**Results for point defects in crystals that contain boron: defect formation energy, outward shift of the neighbours and maximum shift of a host atom**

Calculations with MACE-MPA-0 in MACE provided the defect formation energy, outward shift of the neighbours and maximum shift of a host atom of the 13 point defects in crystals that contain boron collected in the following table.

| crystal | crystal structure | defect | defect formation energy (eV) | mean outward shift of neighbours (Å) | max. shift of a host atom (Å) |
|---|---|---|---|---|---|
| BN | wurtzite | N vacancy, cell of 35 atoms | 6.95 | -0.117 | 0.12 |
| AlB2N3 | Cm | N vacancy (next to 2 B), cell of 29 atoms | 4.91 | 0.126 | 0.80 |
| HfB2 | P6/mmm | Hf vacancy, cell of 23 atoms | 4.82 | -0.014 | 0.01 |
| CrB | Cmcm | Cr-on-B antisite, cell of 24 atoms | 3.30 | 0.096 | 0.12 |
| BP | Imm2 | B vacancy, −1.2% biaxial strain in the (110) plane, cell of 31 atoms | 2.26 | -0.119 | 0.13 |
| VReB4 | P-6m2 | B vacancy (site 1 of 2), cell of 23 atoms | 2.12 | 0.110 | 0.12 |
| B6P | R-3m | B-on-P antisite, cell of 28 atoms | 1.95 | -0.116 | 0.12 |
| Fe2B | I4/mcm | Fe-on-B antisite, cell of 24 atoms | 1.58 | 0.080 | 0.10 |
| TiFeB2 | Pmn2_1 | Fe-on-Ti antisite, cell of 32 atoms | 1.44 | -0.039 | 0.06 |
| FeNiB2 | Amm2 | B vacancy (site 2 of 2), cell of 23 atoms | 0.39 | -0.054 | 0.07 |
| Ni2B | I4/mcm | B vacancy, cell of 23 atoms | 0.29 | -0.009 | 0.04 |
| BSb | – | B vacancy, sheet, cell of 31 atoms | 0.29 | -0.192 | 0.19 |
| AlBN2 | P-4m2 | Al-on-B antisite, cell of 32 atoms | -0.85 | 0.223 | 0.22 |

No evident connection between the outward shift of the neighbours and the maximum shift of a host atom can be discerned in these data. Of all the entries, the Al-on-B antisite in AlBN2 shows the largest outward shift of the neighbours (0.223 Å), while the B vacancy in BSb shows the smallest outward shift of the neighbours (-0.192 Å).

All defects considered are neutral, with energies given relative to the pure elements as the source and sink of atoms.